## Crystals of four elements: band gaps

Calculations with PBEsol+SOC in GPAW 26.7.0 gave the band gaps of 10 crystals of four elements. The table shows the results. These calculations start from structures relaxed beforehand with PBE. The mean atomic mass is not a calculated result. It follows from the formula.

```
crystal	mean atomic mass (u)	band gap (eV)
NiPt3Si3Ge (Pm)	100	0.00
BaCaRe2H18 (P-3m1)	26	3.01
La2TiZnO6 (R-3)	49	3.07
Pd2Ir2Si3Ge (Pm)	94	0.00
TiTa2NbC4 (P2/m)	69	0.00
MgZnSeS (Pmm2)	50	1.77
ZnCdSeS (Pmm2)	72	0.70
TaVMoSi6 (P2)	55	0.00
Pd2Pt2Si3Ge (Pm)	95	0.00
AlGa2B3N6 (P3m1)	24	2.69
```

A mean band gap of 0.00 eV holds for the 4 crystals that contain silicon. The other crystals have a mean band gap of 1.87 eV. The band gap tends to fall as the mean atomic mass rises. When the mean atomic mass is higher, the band gap is mostly smaller. La2TiZnO6 and AlGa2B3N6 go against this trend. La2TiZnO6 has the higher mean atomic mass of the two, 49 u against 24 u. Yet its band gap is larger: 3.07 eV against 2.69 eV.